### Calculated density and volume per atom of crystals that contain cadmium

The density and volume per atom of 21 crystals that contain cadmium are listed below. They were computed with VASP, using LDA. The mean atomic mass is not a result of the calculations. It follows from the formula.

| crystal | density (g/cm³) | volume per atom (Å³) | mean atomic mass (u) |
|---|---|---|---|
| CdP2C (P-4m2) | 4.80 | 16.1 | 46.59 |
| CdSiP2 (I-42d) | 4.11 | 20.5 | 50.61 |
| ZnCd3S4 (P-43m) | 4.88 | 22.6 | 66.36 |
| CdS (wurtzite) | 5.03 | 23.9 | 72.23 |
| CdGeAs2 (I-42d) | 5.71 | 24.4 | 83.72 |
| CdGeAs2 (P-4m2) | 5.67 | 24.5 | 83.72 |
| Cd2SeS (P3m1) | 5.44 | 25.6 | 83.96 |
| Cd2S (P3m1) | 6.04 | 23.6 | 85.63 |
| CdSe (wurtzite) | 5.82 | 27.3 | 95.69 |
| CdSe (rock salt) | 7.33 | 21.7 | 95.69 |
| CdSe (P6_3mc) | 5.82 | 27.3 | 95.69 |
| ZrCd (P4/nmm) | 8.26 | 20.5 | 101.82 |
| NbCd3 (Cu3Au type) | 9.68 | 18.4 | 107.53 |
| CdPd3 (Cu3Au type) | 11.92 | 15.0 | 107.92 |
| CdPd (P4/mmm) | 11.31 | 16.1 | 109.41 |
| CdAg (R-3m) | 10.39 | 17.6 | 110.14 |
| HgCdSe2 (P-4m2) | 7.03 | 27.8 | 117.74 |
| CdTe (wurtzite) | 6.07 | 32.8 | 120.00 |
| CdTe (P6_3/mmc) | 6.27 | 31.8 | 120.00 |
| HfCd (P4/nmm) | 12.13 | 19.9 | 145.45 |
| CdAu (WC type) | 14.47 | 17.8 | 154.69 |

The density of CdAu is 14.47 g/cm³, the highest in the table. The density of CdSiP2 is 4.11 g/cm³, the lowest. As a tendency, the density is higher in crystals whose mean atomic mass is higher. This does not hold for every pair.

Compare CdTe (wurtzite) with NbCd3. The mean atomic mass is higher for CdTe (wurtzite) (120.00 u) than for NbCd3 (107.53 u). Still, the density of CdTe (wurtzite) is lower, at 6.07 g/cm³ against 9.68 g/cm³. CdTe (wurtzite) is less dense than NbCd3, although its atoms are heavier. Its atoms take up more room: 32.8 Å³ against 18.4 Å³. This explains the difference, since density is mean atomic mass over volume per atom. Among the crystals, 4 contain sulfur. Their mean density is 5.35 g/cm³, against 8.05 g/cm³ for the rest. Along CdS 5.03 g/cm³, CdSe (wurtzite) 5.82 g/cm³, CdTe (wurtzite) 6.07 g/cm³, one element is replaced by the next one down its group. Each step raises the density.